# Crystals of two elements: bulk modulus, shear modulus and density

The table below lists the calculated bulk modulus, shear modulus and density of 14 crystals of two elements, obtained with LDA in the unnamed plane-wave code.

```
crystal             bulk modulus (GPa)  shear modulus (GPa)  density (g/cm³)
IrO2 (Pa-3)                     352.48                161.8             13.2
TaC (NiAs type)                 328.48                186.7             14.2
TaC (rock salt)                 360.11                238.6             14.9
WN (NiAs type)                  432.03                268.5             16.8
GeSn3 (P2/m)                     49.09                 25.1              5.8
LiAg7 (Fm-3m)                   119.99                 39.8             10.1
TaC (P6_3/mmc)                  281.84                108.4             12.7
TiO2 (I4_1/amd)                 203.87                 60.3              4.0
TiO2 (P4_2/mnm)                 246.99                115.3              4.4
FeCo (CsCl type)                248.02                102.0              9.0
Si11C (R3)                      105.78                 69.9              2.5
NbPt3 (Cu3Au type)              295.22                 94.4             18.6
TaN (WC type)                   382.23                266.3             15.5
Al3Co (P4/mmm)                  115.44                 32.5              4.3
```

Bulk modulus and density tend to move together here, a higher bulk modulus mostly coming with a higher density. TaC (rock salt) runs against this trend. Its bulk modulus is higher than that of NbPt3 (360.11 GPa against 295.22 GPa), yet its density is lower (14.9 g/cm³ against 18.6 g/cm³).

We find a further exception in TiO2 (I4_1/amd) and GeSn3. Although TiO2 (I4_1/amd) has the higher bulk modulus of the two, 203.87 GPa compared with 49.09 GPa, its density (4.0 g/cm³) is lower than that of GeSn3 (5.8 g/cm³). The density ranges from 2.5 g/cm³ for Si11C up to 18.6 g/cm³ for NbPt3. The 4 crystals that contain tantalum have a mean density of 14.3 g/cm³. The others average 8.9 g/cm³.